The table below lists the density of states near the Fermi level and work function of 7 films that contain palladium, all calculated with AM05 in SIESTA. We took the crystal structures as relaxed beforehand with PBE.

| crystal | crystal structure | film | DOS within 0.2 eV of the Fermi level (states/eV per atom) | work function (eV) |
|---|---|---|---|---|
| Ni3Pd(111) | Cu3Au type | 6.3 Å | 2.076 | 4.86 |
| CoPd3(111) | Cu3Au type | 6.7 Å | 1.573 | 4.96 |
| FePd(110) | P4/mmm | 3.8 Å | 1.097 | 4.43 |
| FeCoPd(100) | I4mm | 5.6 Å | 0.856 | 4.29 |
| Al2Pd(111) | antifluorite | 6.9 Å | 0.447 | 4.03 |
| NiPdSi2(010) | Pmc2_1 | 17.8 Å | 0.416 | 4.21 |
| NiPdSiGe(100) | Pmn2_1 | 5.1 Å | 0.405 | 4.37 |

Ni3Pd(111) has the highest density of states near the Fermi level here, 2.076 states/eV per atom, while NiPdSiGe(100) has the lowest density of states near the Fermi level, 0.405 states/eV per atom. Crystals with a higher density of states near the Fermi level mostly have a larger work function as well. Al2Pd(111) and NiPdSiGe(100) go against this. Although Al2Pd(111) has the higher density of states near the Fermi level of the two, 0.447 states/eV per atom against 0.405 states/eV per atom, its work function is smaller, 4.03 eV against 4.37 eV.